**Data for films that contain tin: mean nearest-neighbour distance and surface energy**

The table below lists the mean nearest-neighbour distance and surface energy of 9 films that contain tin, as I calculated them with rigid-ion Morse in LAMMPS 22 Jul 2025.

```json
[
  {"crystal": "SnO2(100)", "crystal structure": "P4_2/mnm", "film": "11.9 Å", "mean nearest-neighbour distance (Å)": 2.0086, "surface energy (J/m²)": 2.2},
  {"crystal": "Ba2Sn3O8(110)", "crystal structure": "C2/m", "film": "5.7 Å", "mean nearest-neighbour distance (Å)": 2.0912, "surface energy (J/m²)": 1.1},
  {"crystal": "Mg2SnO4(100)", "crystal structure": "Pbam", "film": "5.2 Å", "mean nearest-neighbour distance (Å)": 1.9772, "surface energy (J/m²)": 1.7},
  {"crystal": "SnSiO4(010)", "crystal structure": "Cmmm", "film": "12.7 Å", "mean nearest-neighbour distance (Å)": 1.8220, "surface energy (J/m²)": 1.9},
  {"crystal": "TiSnO4(010)", "crystal structure": "Cmmm", "film": "13.3 Å", "mean nearest-neighbour distance (Å)": 1.9478, "surface energy (J/m²)": 1.8},
  {"crystal": "CaSnO3(10-11)", "crystal structure": "R-3", "film": "13.6 Å", "mean nearest-neighbour distance (Å)": 2.0570, "surface energy (J/m²)": 1.7},
  {"crystal": "Ba2SnO4(001)", "crystal structure": "I4/mmm", "film": "19.9 Å", "mean nearest-neighbour distance (Å)": 2.2598, "surface energy (J/m²)": 0.6},
  {"crystal": "Ca2SnO4(100)", "crystal structure": "Pbam", "film": "14.3 Å", "mean nearest-neighbour distance (Å)": 2.1197, "surface energy (J/m²)": 1.7},
  {"crystal": "GeSnO4(100)", "crystal structure": "P-42_1m", "film": "4.7 Å", "mean nearest-neighbour distance (Å)": 1.7495, "surface energy (J/m²)": 1.9}
]
```

Where the surface energy is higher, the mean nearest-neighbour distance tends to be smaller. I note SnO2(100) and TiSnO4(010) as one departure from the rule. The surface energy of SnO2(100) (2.2 J/m²) is higher than that of TiSnO4(010) (1.8 J/m²), and still its mean nearest-neighbour distance, 2.0086 Å, is larger than 1.9478 Å. Of the crystals listed, SnO2(100) has the highest surface energy (2.2 J/m²) and Ba2SnO4(001) the lowest surface energy (0.6 J/m²).